The table collects calculated lattice parameter a and density for 6 crystals of space group P-4m2 that contain phosphorus. The method was TPSS, and the program VASP 6.6.1. The mean atomic mass is not a result of the calculations. It follows directly from the chemical formula.

| crystal | a (Å) | density (g/cm³) | mean atomic mass (u) |
|---|---|---|---|
| AlInSbP | 4.27 | 4.415 | 73.63 |
| In2AsP | 4.28 | 5.020 | 83.88 |
| GaInP2 | 4.03 | 4.389 | 61.62 |
| GaAlP2 | 3.88 | 3.190 | 39.66 |
| AlPN2 | 3.42 | 3.308 | 21.49 |
| In2PN | 3.89 | 5.522 | 68.66 |

As a rule, though not always, the crystals whose mean atomic mass is higher are also those whose density is higher. Compare AlInSbP with In2PN. The mean atomic mass of AlInSbP is 73.63 u, that of In2PN 68.66 u, and yet the density of AlInSbP (4.415 g/cm³) is lower than that of In2PN (5.522 g/cm³). Why is AlInSbP less dense than In2PN when its atoms are heavier? Its atoms take up more room, 27.70 Å³ per atom compared with 20.65 Å³, and since density is mean atomic mass over volume per atom, that accounts for the difference. Looking down the column for density, we find the highest value for In2PN (5.522 g/cm³) and the lowest for GaAlP2 (3.190 g/cm³).